# Density and lattice parameter a of crystals of space group P4mm that contain carbon

SIESTA 5.4.2 calculations with PBEsol gave the density and lattice parameter a of the 8 crystals of space group P4mm that contain carbon tabulated below.

```
crystal,density (g/cm³),a (Å)
Mg2Co3Ni3C2,6.7,3.75
NaTi2PC,2.9,4.02
KTi2PC,2.8,4.03
RbTi2PC,3.3,4.04
CsTi2PC,3.8,4.04
Na2Mg2CS,2.1,4.11
YB5C,3.8,4.15
LaB5C,5.0,4.17
```

The lattice parameter a ranges from 3.75 Å for Mg2Co3Ni3C2 to 4.17 Å for LaB5C. In this table, the density does not follow the lattice parameter a in any clear way.